### Table of lattice parameter b, Young's modulus and lattice parameter c for crystals of space group C222 that contain silicon

Here you'll find 12 crystals of space group C222 that contain silicon. For each, the lattice parameter b, Young's modulus and lattice parameter c were calculated with PBEsol in the unnamed plane-wave code.

| crystal | b (Å) | Young's modulus (GPa) | c (Å) |
|---|---|---|---|
| Ta2NbSi2Ge4 | 8.454 | 309.0 | 6.68 |
| Ti2TaSi4Ge2 | 8.267 | 309.8 | 6.61 |
| W2MoSi6 | 7.930 | 387.6 | 6.59 |
| WMo2Si6 | 7.922 | 387.5 | 6.58 |
| TiNb2Si6 | 8.228 | 336.9 | 6.56 |
| TiTa2Si6 | 8.216 | 346.1 | 6.55 |
| Ti2TaSi6 | 8.140 | 331.0 | 6.55 |
| NbW2Si6 | 8.038 | 391.6 | 6.53 |
| Ti2VSi4Ge2 | 8.173 | 302.5 | 6.53 |
| Nb2VSi6 | 8.187 | 350.6 | 6.49 |
| NbV2Si6 | 7.972 | 355.0 | 6.40 |
| TiV2Si6 | 7.918 | 346.7 | 6.38 |

There is a general tendency here: the lattice parameter b is mostly smaller where the Young's modulus is higher. NbW2Si6 and TiV2Si6 go against the trend. With 391.6 GPa against 346.7 GPa, NbW2Si6 has the higher Young's modulus, yet its lattice parameter b of 8.038 Å is larger than the 7.918 Å of TiV2Si6.